# Minimum direct gap, ionisation energy and electron affinity of films with (010) faces: calculated values

The table below lists the minimum direct gap, ionisation energy and electron affinity of 10 films with (010) faces, as they were calculated with revTPSS in VASP. The atomic positions and cells had been relaxed with PBEsol before the present calculations were made.

```
crystal,crystal structure,film,minimum direct gap (eV),ionisation energy (eV),electron affinity (eV)
Al4Ga3In2N9(010),–,"14 Å, In at the surface",0.33,4.5,4.1
In3Sb2P(010),Imm2,13.4 Å,0.49,4.6,4.1
AlIn2N3(010),Imm2,15.2 Å,0.64,5.0,4.5
Sc2GaN3(010),Immm,8.9 Å,1.01,3.9,3.0
Si2GeN4(010),P2_1/m,7.4 Å,1.24,5.8,4.6
Ta2O5(010),Pmmn,19.5 Å,2.03,5.6,4.6
GaHO2(010),Pnma,4.5 Å,3.08,8.5,5.4
ZrHfO4(010),–,"7 Å, O at the surface",3.73,5.8,2.1
CsPbBr3(010),Pnma,4.5 Å,4.06,6.4,2.3
KCSN(010),Pbcm,13.1 Å,4.43,6.0,1.6
```

The minimum direct gap ranged from 0.33 eV for Al4Ga3In2N9(010) to 4.43 eV for KCSN(010). Crystals with a higher ionisation energy tended to have a larger minimum direct gap as well. This did not hold for In3Sb2P(010) and Sc2GaN3(010). The ionisation energy of In3Sb2P(010) was higher (4.6 eV against 3.9 eV), while its minimum direct gap was smaller (0.49 eV against 1.01 eV). Splitting the table into the 3 crystals that contain indium and the rest gave mean values of the minimum direct gap of 0.49 eV and 2.80 eV, respectively.